Calculated surface energy and ionisation energy across films that contain oxygen

The table lists the surface energy and ionisation energy of 18 films that contain oxygen, which we calculate with vdW-DF-cx in SIESTA 5.4.2.

| crystal | crystal structure | film | surface energy (J/m²) | ionisation energy (eV) |
|---|---|---|---|---|
| GeO2(100) | P4_32_12 | 10.0 Å | 0.59 | 8.37 |
| KCaCO3F(11-20) | P-6m2 | 10.3 Å | 0.63 | 5.69 |
| ZnWO4(010) | P2/c | 11.6 Å | 0.66 | 7.24 |
| Ba2SnO4(001) | I4/mmm | 19.9 Å | 0.73 | 3.52 |
| Ta2O5(010) | Cmmm | 13.0 Å | 0.93 | 5.50 |
| TiO2(100) | C2/m | 11.8 Å | 0.94 | 7.47 |
| InCuO2(11-20) | R3m | 7.0 Å | 0.98 | 4.63 |
| Sr2ZnCu2S2O2(100) | I4/mmm | 7.9 Å | 1.14 | 3.96 |
| ZnO(001) | rock salt | 6.4 Å | 1.20 | 4.87 |
| Li2O(110) | antifluorite | 13.1 Å | 1.20 | 4.74 |
| MgO(001) | rock salt | 8.4 Å | 1.28 | 5.07 |
| HfO2(100) | P4_2/nmc | 3.6 Å | 1.28 | 6.09 |
| InGaZnO4(11-20) | R3m | 4.9 Å | 1.44 | 5.74 |
| SiGeO4(010) | Cmmm | 9.3 Å | 1.54 | 7.56 |
| TiSiO4(010) | Cmmm | 9.4 Å | 1.61 | 7.34 |
| Al2CuAgO4(11-20) | P-6m2 | 4.4 Å | 1.88 | 4.78 |
| SnO2(001) | rutile | 8.0 Å | 2.12 | 6.42 |
| ZrO2(010) | P2_1/c | 5.2 Å | 2.68 | 3.69 |

- ZrO2(010) shows the highest surface energy in the table (2.68 J/m²), while GeO2(100) shows the lowest (0.59 J/m²).
- In this table, the surface energy and the ionisation energy show no clear relation.
- Ta2O5(010) and TiO2(100) have nearly the same surface energy (0.93 J/m² and 0.94 J/m²) but clearly different values of the ionisation energy (5.50 eV and 7.47 eV).